# Band gaps of crystals of space group P3m1 that contain phosphorus

The table lists band gaps for 10 crystals of space group P3m1 that contain phosphorus, calculated with PBE in ABINIT 10.8.3. The crystal structures were relaxed beforehand with PBEsol. Mean atomic masses are taken from the formulas, not from the calculations.

\begin{tabular}{lrr}
\hline
crystal & band gap (eV) & mean atomic mass (u) \\
\hline
GaIn2As2P & 0.0 & 80.0 \\
AlIn3As3P & 0.3 & 78.4 \\
GaIn2P3 & 0.6 & 65.4 \\
Ga3InAsP3 & 0.7 & 61.5 \\
InBAsP & 0.0 & 57.9 \\
Ga2PN & 0.0 & 46.1 \\
AlGaAsP3 & 0.0 & 44.1 \\
Al2InP3 & 1.3 & 43.6 \\
AlGaBP3 & 0.9 & 33.4 \\
Al6PN5 & 0.0 & 21.9 \\
\hline
\end{tabular}

Sorting by band gap gives no clear pattern in mean atomic mass.